Table of shear modulus, elastic constant C13 and Poisson's ratio for crystals of three elements

Below are shear modulus, elastic constant C13 and Poisson's ratio for 15 crystals of three elements. All numbers come from PET-MAD-S 1.6 calculations run in UPET 0.3.1.

```
crystal             shear modulus (GPa)  C13 (GPa)  Poisson's ratio
TiPtMo2 (P4_2/mmc)                 73.3      146.7           0.3409
TaNb2Mo3 (P4/mmm)                  67.6       99.8           0.3156
GaCuO2 (R-3m)                      68.0      100.4           0.3220
PtRhRu2 (P4mm)                    140.1      181.7           0.2702
Ca2AsCl (P3m1)                      9.7       22.6           0.3770
AlGa4Sb5 (R3m)                     27.8       24.9           0.2620
NaHgP (P6_3mc)                     13.8        5.0           0.2970
GaAlAs2 (P-4m2)                    39.9       48.6           0.2501
Hg5SeS4 (R3m)                      12.4       38.7           0.3892
CdGeN2 (R3m)                       51.6       87.4           0.3218
In2AuSb3 (P-3m1)                    8.8       37.5           0.4117
Zr2HfN3 (I4/mmm)                  133.9       79.2           0.2408
TaMoC2 (R3m)                       40.0      183.3           0.4163
Ga5InP6 (P3m1)                     45.3       35.7           0.2495
W2Ge3C5 (I-4m2)                    57.8      168.7           0.3638
```

Between NaHgP (5.0 GPa) and TaMoC2 (183.3 GPa) lies the whole spread of elastic constant C13 in this table. Broadly, where the shear modulus is higher, the elastic constant C13 is higher too. Compare Zr2HfN3 with TaMoC2. The shear modulus of Zr2HfN3 is 133.9 GPa, that of TaMoC2 40.0 GPa, and yet the elastic constant C13 of Zr2HfN3 (79.2 GPa) is lower than that of TaMoC2 (183.3 GPa). The shear modulus hardly separates GaAlAs2 (39.9 GPa) from TaMoC2 (40.0 GPa), yet the elastic constant C13 does: 48.6 GPa against 183.3 GPa.